# Defect formation energy and density of states near the Fermi level of point defects in crystals that contain tellurium

Calculations with rev-vdW-DF2 in VASP 6.6.1 gave the defect formation energy and density of states near the Fermi level of 14 point defects in crystals that contain tellurium shown in the table.

| crystal | crystal structure | defect | defect formation energy (eV) | DOS within 0.4 eV of the Fermi level (states/eV per atom) |
|---|---|---|---|---|
| GaGe2SbTe5 | P3m1 | Te vacancy (next to 3 Ga and 3 Ge), cell of 35 atoms | 1.24 | 0.3 |
| HfTe2 | CdI2 type | F interstitial, −2.4% biaxial strain in the (0001) plane, cell of 28 atoms | −2.20 | 0.3 |
| TiMoTe2Se2 | P3m1 | Te-on-Ti antisite, cell of 24 atoms | 3.64 | 0.4 |
| PtWTeS3 | P3m1 | S-on-Pt antisite, cell of 24 atoms | 0.74 | 0.4 |
| TiMoTe4 | P-6m2 | Te-on-Ti antisite, cell of 24 atoms | 2.94 | 0.4 |
| TaMoTe2Se2 | P3m1 | Te-on-Se antisite (next to 3 Mo), cell of 24 atoms | 0.46 | 0.5 |
| PtTe | R-3m | Pt vacancy, cell of 27 atoms | 1.87 | 0.5 |
| ZrHfTe2Se2 | P-3m1 | Se vacancy, cell of 23 atoms | 3.73 | 0.5 |
| TiWTe2Se2 | P-6m2 | W-on-Ti antisite, cell of 24 atoms | 1.79 | 0.5 |
| TaWTeS3 | P3m1 | Te-on-W antisite, cell of 24 atoms | 4.10 | 0.5 |
| TiTe2 | CdI2 type | H interstitial, cell of 28 atoms | 0.65 | 0.5 |
| NiTe2 | CdI2 type | Ni-on-Te antisite, cell of 27 atoms | 1.28 | 0.5 |
| TiMoTe2S2 | P3m1 | Ti-on-Mo antisite, cell of 24 atoms | −0.96 | 0.7 |
| VCrTe2Se2 | P-6m2 | Te-on-Cr antisite, cell of 24 atoms | 3.50 | 0.7 |

Defect formation energy ranges from −2.20 eV for the F interstitial in HfTe2 to 4.10 eV for the Te-on-W antisite in TaWTeS3. No clear dependence of defect formation energy on density of states near the Fermi level is apparent in these data. Neutral defects only. Atoms added or removed are exchanged with the pure elements.